Density of states near the Fermi level and formation energy for crystals that contain zirconium: calculated values

The table below lists density of states near the Fermi level and formation energy for 10 crystals that contain zirconium, all calculated with r2SCAN in VASP.

| crystal | structure | DOS within 0.2 eV of the Fermi level (states/eV per atom) | formation energy (eV/atom) |
|---|---|---|---|
| SrLaZr2O6 | I-42m | 0.4 | −3.5546 |
| Zr2NbO6 | P-3m1 | 0.7 | −3.3437 |
| Zr3HfN4 | Imm2 | 0.2 | −1.9527 |
| ZrTi2CN2 | I4mm | 0.3 | −1.6633 |
| ZrTi2CN2 | I4/mmm | 0.4 | −1.5867 |
| ZrHfTiRuN4 | P2/m | 0.6 | −1.3518 |
| ZrHfSe4 | R-3m | 0.2 | −1.1859 |
| Zr3W2N5 | P-6m2 | 0.2 | −1.1470 |
| ZrTi2VC4 | C2/m | 0.3 | −0.8605 |
| ZrCo2 | cubic Laves | 1.2 | −0.1593 |

In this table, the formation energy and the density of states near the Fermi level show no clear relation to each other.